### Calculated density and volume per atom of crystals of space group Pmn2_1 that contain oxygen

This table lists the density and volume per atom of 14 crystals of space group Pmn2_1 that contain oxygen, which I calculated with SevenNet-0 in SevenNet. The column with the mean atomic mass comes from the formulas, not from the calculations.

```
crystal	density (g/cm³)	volume per atom (Å³)	mean atomic mass (u)
Li3VO4	2.5	11.1	17
KLaC2O6	3.5	14.3	30
MgZnO2	4.1	12.3	30
TiSiO4	4.2	9.3	23
HfTiO4	4.2	19.1	48
LiYTi2O6	4.3	11.1	29
YTi2CuO6	4.9	11.6	34
SiGeO4	5.1	8.9	27
LaYSc2O6	5.2	13.1	41
WSnO5	6.2	14.6	55
YTi2AuO6	6.4	12.4	48
Bi2IBrO2	7.0	25.9	109
TaNbO4	7.7	12.1	56
HfSnO4	7.9	12.7	60
```

Of all the crystals here, HfSnO4 has the highest density (7.9 g/cm³) and Li3VO4 the lowest density (2.5 g/cm³). As a rule, the mean atomic mass is higher where the density is higher, though not in every case.

This does not hold for SiGeO4 and HfTiO4: SiGeO4 has the higher density of the two, 5.1 g/cm³ against 4.2 g/cm³, and still the lower mean atomic mass, 27 u against 48 u. Although its atoms are heavier, HfTiO4 is less dense than SiGeO4. Its volume per atom is 19.1 Å³, compared with 8.9 Å³ for SiGeO4. Density is the mean atomic mass over the volume per atom, so the larger volume accounts for the difference.

Not every crystal here is known to be makeable. The calculations do not settle this, and some of the structures exist only on paper.